For 7 crystals that contain arsenic I computed transverse speed of sound, volume per atom, bulk modulus and Poisson's ratio at the PET-OMAD-S level in UPET. The table gives the values.

| crystal | transverse speed of sound (km/s) | volume per atom (Å³) | bulk modulus (GPa) | Poisson's ratio |
|---|---|---|---|---|
| Ca4As2O (I4/mmm) | 3.5 | 22.1 | 58.96 | 0.21 |
| BaMg2As2 (P-3m1) | 2.8 | 26.5 | 46.81 | 0.22 |
| ScTaIn2As2 (F222) | 2.5 | 18.9 | 107.60 | 0.28 |
| In7SbAs5P (R3m) | 2.1 | 28.7 | 52.82 | 0.30 |
| MgCdAsCl (P-6m2) | 2.0 | 25.0 | 49.41 | 0.36 |
| Zn2SnPbSb2As2 (Ama2) | 1.8 | 28.5 | 47.72 | 0.32 |
| Ag3As (P6_3/mmc) | 1.2 | 18.2 | 90.21 | 0.43 |

I find the highest transverse speed of sound for Ca4As2O (3.5 km/s) and the lowest for Ag3As (1.2 km/s). As a rule, the transverse speed of sound is lower where the Poisson's ratio is higher, though not in every case. This does not hold for MgCdAsCl and Zn2SnPbSb2As2. Although MgCdAsCl has the higher Poisson's ratio (0.36 against 0.32), its transverse speed of sound of 2.0 km/s is higher than that of Zn2SnPbSb2As2, 1.8 km/s.